## Point defects in crystals that contain nitrogen compared by distance to the site's neighbours and change in volume per atom

The table below lists the calculated distance to the site's neighbours and change in volume per atom of 13 point defects in crystals that contain nitrogen. All values were obtained with LDA in SIESTA.

| crystal | crystal structure | defect | mean distance to neighbours (Å) | change in volume (%) |
|---|---|---|---|---|
| VMo3N4 | P-3m1 | 25% F, −1% biaxial strain in the (0001) plane | 2.501 | 13.092 |
| Ti3Nb2N5 | I4/mmm | 10% P | 2.217 | 5.416 |
| YSc2In2N5 | R-3m | 20% C | 2.392 | 2.262 |
| Y2Sc3N5 | Immm | 10% C | 2.323 | 1.089 |
| WN | WC type | 5.56% O, +0.8% biaxial strain in the (0001) plane | 2.297 | 1.001 |
| GaIn3N4 | P-43m | 6.25% C | 2.100 | 0.501 |
| TaNb4N5 | Amm2 | 10% C | 2.209 | 0.464 |
| GaAlN2 | P-4m2 | 12.5% Ge | 1.894 | 0.404 |
| In4PN3 | Pmm2 | 6.25% Hg | 2.307 | 0.376 |
| Sc3Al2N5 | R-3m | 20% O | 2.202 | 0.104 |
| BN | Fmm2 | C-doped, cell of 24 atoms | 1.512 | -0.064 |
| Zr2N | rutile | 12.5% O | 2.255 | -0.166 |
| SiGeN2O | P2_1 | 16.7% B | 1.540 | -2.336 |

The distance to the site's neighbours and the change in volume per atom tend to rise together: a larger distance to the site's neighbours usually comes with a larger change in volume per atom. Against this trend, Zr2N with 12.5% O has a larger distance to the site's neighbours than GaIn3N4 with 6.25% C (2.255 Å versus 2.100 Å), and still the change in volume per atom of Zr2N with 12.5% O is smaller: -0.166 % against 0.501 %. The distance to the site's neighbours ranges from 1.512 Å for C-doped BN to 2.501 Å for VMo3N4 with 25% F.